The table gives the lattice parameter a, minimum optical phonon frequency and maximum zone-centre phonon frequency without LO shift of 10 crystals of space group Pmmm that contain ruthenium, all of which I computed at the PET-OMat-S level using UPET.

| crystal | a (Å) | min. optical phonon at Γ (cm⁻¹) | max. phonon at Γ, no LO shift (cm⁻¹) |
|---|---|---|---|
| TaCoRhRu | 3.77 | 127.9 | 220.64 |
| CoNiPtRu | 3.57 | 116.7 | 230.86 |
| CoRuWMo | 3.76 | 90.9 | 232.14 |
| TaCoRuMo | 3.69 | 69.2 | 232.82 |
| CoNiPdRu | 3.51 | 120.5 | 235.24 |
| TiTaCoRu | 3.09 | 118.1 | 265.90 |
| TiAl3Ru2 | 3.14 | −113.2 | 380.82 |
| Al4NiCu2Ru | 3.05 | 107.6 | 399.24 |
| Al4CoNi2Ru | 2.98 | 153.9 | 422.29 |
| Ti2TaRuO8 | 3.02 | −179.1 | 738.83 |

I find the largest lattice parameter a for TaCoRhRu and the smallest for Al4CoNi2Ru, at 3.77 Å and 2.98 Å respectively. Across the table, the lattice parameter a and the maximum zone-centre phonon frequency without LO shift broadly move in opposite directions. An exception: CoRuWMo has a larger lattice parameter a than CoNiPtRu (3.76 Å against 3.57 Å), yet its maximum zone-centre phonon frequency without LO shift of 232.14 cm⁻¹ is higher than the 230.86 cm⁻¹ of CoNiPtRu. Following common practice, I give imaginary phonon frequencies in the table as negative values, and each of them marks the structure as unstable in this form. These calculations do not show whether all of these crystals can be made, and some of them exist only on paper.